# Crystals of space group P6_3mc that contain tellurium: band gap and lattice parameter a

The table below gives the band gap and lattice parameter a of 9 crystals of space group P6_3mc that contain tellurium, calculated with LDA in SIESTA 5.4.2. The mean atomic mass in the table is not a result of the calculations. It follows directly from the formula.

| crystal | mean atomic mass (u) | band gap (eV) | a (Å) |
|---|---|---|---|
| MgTe | 76.0 | 2.453 | 4.53 |
| WTeS | 114.5 | 0.344 | 3.31 |
| HgTe | 164.1 | 0.000 | 4.57 |
| CuTe | 95.6 | 0.000 | 4.01 |
| SnTeSe | 108.4 | 0.000 | 3.98 |
| GaInTe2 | 109.9 | 0.000 | 4.14 |
| ReTeS | 115.3 | 0.000 | 3.23 |
| HfTeS | 112.7 | 0.000 | 3.62 |
| SnTe2 | 124.6 | 0.000 | 4.18 |

Across these crystals, the band gap and the lattice parameter a vary without any clear relation to each other. In the table, HgTe has the largest lattice parameter a and ReTeS the smallest lattice parameter a, with values of 4.57 Å and 3.23 Å respectively.